Below you'll find substitution energy and density of states near the Fermi level of 12 oxygen-doped crystals, as calculated with PBEsol in VASP.

```
crystal,crystal structure,defect,substitution energy (eV),DOS within 0.4 eV of the Fermi level (states/eV per atom)
MoB2,P6/mmm,"O-doped, cell of 24 atoms",1.264,0.446
Co9S8,Fm-3m,"O-doped, cell of 34 atoms",0.963,0.455
HfWN2,P-6m2,"O-doped, cell of 36 atoms",-0.362,0.403
Nb2CS,P6_3/mmc,"O-doped, cell of 32 atoms",-0.991,0.476
ZrNbN2,P-6m2,"O-doped, cell of 36 atoms",-1.163,0.373
HfTi3N2,Amm2,"O-doped, cell of 24 atoms",-1.383,0.498
Ti4NbN5,C2/m,"O-doped, cell of 30 atoms",-1.448,0.422
ZrTiN,Pmn2_1,"O-doped, cell of 24 atoms",-1.527,0.539
InBSbN,R3m,"O-doped, cell of 28 atoms",-1.552,0.162
Ti3InN4,Pm-3m,"O-doped, cell of 32 atoms",-2.082,0.390
Ti2InN3,P-3m1,"O-doped, cell of 24 atoms",-2.157,0.295
Sc7Cl10,C2/m,"O-doped, cell of 34 atoms",-2.494,0.540
```

For these crystals, knowing the density of states near the Fermi level tells you little about the substitution energy. Mean density of states near the Fermi level: 0.282 states/eV per atom for the 3 crystals that contain indium, 0.461 states/eV per atom for all the others. Defect energies are for the neutral state, taking the pure elements as the source and sink of atoms.